Values of effective electron mass, band gap, mean nearest-neighbour distance and formation energy for crystals of space group Pnma

The following table covers 21 crystals of space group Pnma. It shows their calculated effective electron mass, band gap, mean nearest-neighbour distance and formation energy, obtained with r2SCAN in VASP.

| crystal | electron mass (mₑ) | band gap (eV) | mean nearest-neighbour distance (Å) | formation energy (eV/atom) |
|---|---|---|---|---|
| CaF2 | 0.58 | 8.7 | 2.3175 | -4.226 |
| SrHgO2 | 0.38 | 0.8 | 2.2981 | -1.720 |
| GaInO3 | 0.20 | 2.4 | 2.0176 | -1.941 |
| CsSrBr3 | 0.36 | 5.1 | 3.1548 | -2.400 |
| SrMgO2 | 0.38 | 4.4 | 2.1217 | -2.921 |
| InPO4 | 0.41 | 3.7 | 1.6212 | -2.293 |
| BiSI | 0.38 | 2.2 | 2.7961 | -0.564 |
| Ca2SiO4 | 0.57 | 4.8 | 1.8309 | -3.355 |
| CdCO3 | 0.59 | 3.4 | 1.4928 | -1.490 |
| CdSnO3 | 0.19 | 1.6 | 2.1063 | -1.658 |
| AlGaO3 | 0.31 | 3.6 | 1.8302 | -2.539 |
| KBaI3 | 0.35 | 4.6 | 3.4517 | -2.039 |
| BiSeBr | 0.35 | 1.9 | 2.8446 | -0.688 |
| LaInO3 | 0.47 | 3.5 | 2.2114 | -2.848 |
| KTaO3 | 0.92 | 2.2 | 2.0667 | -2.668 |
| Li3PO4 | 0.64 | 6.8 | 1.6819 | -2.651 |
| CsKPO3F | 0.47 | 5.5 | 1.9214 | -2.632 |
| BaGaBO4 | 0.45 | 4.4 | 1.6823 | -2.672 |
| TlPbBr3 | 0.42 | 2.9 | 3.0979 | -1.161 |
| K2SnO3 | 0.44 | 2.9 | 2.2171 | -1.831 |
| BiSeCl | 0.42 | 2.0 | 2.8103 | -0.763 |

On the whole, a larger band gap goes with a lower formation energy in this table. A few crystals may not follow this. Not every pair fits. Compare CsSrBr3 (band gap 5.1 eV, formation energy -2.400 eV/atom) with LaInO3 (band gap 3.5 eV, formation energy -2.848 eV/atom). The band gap is larger for CsSrBr3, and yet the formation energy is higher. Averaged over the 3 crystals that contain bismuth, the formation energy is -0.672 eV/atom. Averaged over all other crystals, it is -2.391 eV/atom. Of all the crystals here, BiSI has the highest formation energy, with -0.564 eV/atom. The lowest formation energy is found for CaF2, with -4.226 eV/atom.